**Density of states near the Fermi level, surface energy and work function of films with (010) faces**

Below are density of states near the Fermi level, surface energy and work function of 9 films with (010) faces. All values were calculated with PBE in VASP.

| crystal | crystal structure | film | DOS within 0.2 eV of the Fermi level (states/eV per atom) | surface energy (J/m²) | work function (eV) |
|---|---|---|---|---|---|
| Ag3O4(010) | P2_1/c | 4.6 Å | 1.0 | 0.905 | 6.39 |
| NiSb2(010) | Pnnm | 15.9 Å | 0.5 | 0.757 | 4.43 |
| NiGe(010) | Pmmn | 8.4 Å | 0.4 | 1.072 | 4.63 |
| Al5Cu3Rh2(010) | Cm | 6.1 Å | 0.5 | 1.487 | 4.53 |
| CuPtSn2(010) | Pnnm | 10.7 Å | 0.6 | 0.825 | 4.36 |
| Hf2TiN3(010) | Immm | 4.5 Å | 0.6 | 1.459 | 2.68 |
| AgW2(010) | Fmmm | 6.6 Å | 0.8 | 2.052 | 4.61 |
| TaVH(010) | Fdd2 | 6.8 Å | 0.8 | 1.918 | 4.42 |
| ZrHf2MoC4(010) | C2/m | 8.1 Å | 0.3 | 2.927 | 3.39 |

The work function does not follow the surface energy in any clear way here. With almost equal surface energy (1.487 J/m² and 1.459 J/m²), Al5Cu3Rh2(010) and Hf2TiN3(010) still differ in work function, at 4.53 eV and 2.68 eV. Of all crystals here, ZrHf2MoC4(010) has the highest surface energy and NiSb2(010) the lowest.